# Crystals of three elements, calculated density of states near the Fermi level and mean nearest-neighbour distance

We calculated density of states near the Fermi level and mean nearest-neighbour distance for 11 crystals of three elements with AM05, using VASP. The table gives the results.

| crystal | structure | DOS within 0.2 eV of the Fermi level (states/eV per atom) | mean nearest-neighbour distance (Å) |
|---|---|---|---|
| CdPbH4 | P4/mmm | 0.1 | 2.2454 |
| Ni3PtSi4 | Pm | 0.3 | 2.2981 |
| NiPtSi2 | Pmn2_1 | 0.3 | 2.3412 |
| ZrWC2 | R-3m | 0.3 | 2.2136 |
| NiRuSi4 | P4/mmm | 0.3 | 2.3485 |
| Nb2GaC | P6_3/mmc | 0.4 | 2.3340 |
| Sc2AlC2 | I4/mmm | 0.5 | 2.0758 |
| SrNi2Ge2 | I4/mmm | 0.6 | 2.5292 |
| FeCo2Pd3 | Pmm2 | 1.0 | 2.5345 |
| VNi2Sb | Heusler | 1.0 | 2.5860 |
| Ru3Pb2Se2 | R-3m | 1.1 | 2.5368 |

The mean nearest-neighbour distance and the density of states near the Fermi level largely follow each other: a larger mean nearest-neighbour distance usually comes with a higher density of states near the Fermi level. An exception: the mean nearest-neighbour distance of NiPtSi2 is larger than that of Sc2AlC2 (2.3412 Å against 2.0758 Å), whereas its density of states near the Fermi level is lower (0.3 states/eV per atom against 0.5 states/eV per atom).